Table of elastic constant C11 and estimated Vickers hardness for crystals of four elements

For 11 crystals of four elements, we calculated the elastic constant C11 and estimated Vickers hardness with PBEsol, using VASP. The results are collected in the table below.

| crystal | structure | C11 (GPa) | estimated Vickers hardness (GPa) |
|---|---|---|---|
| Ga3InAs2N2 | P3m1 | 134.63 | 6 |
| AlGaBAs3 | P3m1 | 146.46 | 8 |
| Ga2InSb2As | I-4m2 | 91.16 | 4 |
| Al4AsPN2 | P-42m | 183.64 | 7 |
| AlGa2As2N | I-4m2 | 162.61 | 7 |
| Al7Sb2As4P | R3m | 120.91 | 5 |
| Al2Ga2B3As7 | I-4m2 | 177.10 | 9 |
| AlGa2InP4 | I-42m | 119.74 | 7 |
| Al2InAs2P | I-4m2 | 128.26 | 5 |
| AlGa3SbP3 | R3m | 140.50 | 7 |
| In2BAsP2 | P3m1 | 88.62 | 4 |

Al4AsPN2 has the highest elastic constant C11 in the table, 183.64 GPa, and In2BAsP2 the lowest, 88.62 GPa. The estimated Vickers hardness and the elastic constant C11 broadly follow each other in this table: where one is higher, the other is mostly higher. Against the tendency, the elastic constant C11 of AlGaBAs3 is lower than that of Al4AsPN2 (146.46 GPa against 183.64 GPa), even though AlGaBAs3 has the higher estimated Vickers hardness (8 GPa against 7 GPa). Splitting the table helps here: 5 crystals contain indium, with a mean elastic constant C11 of 112.48 GPa, while the other crystals average 155.20 GPa.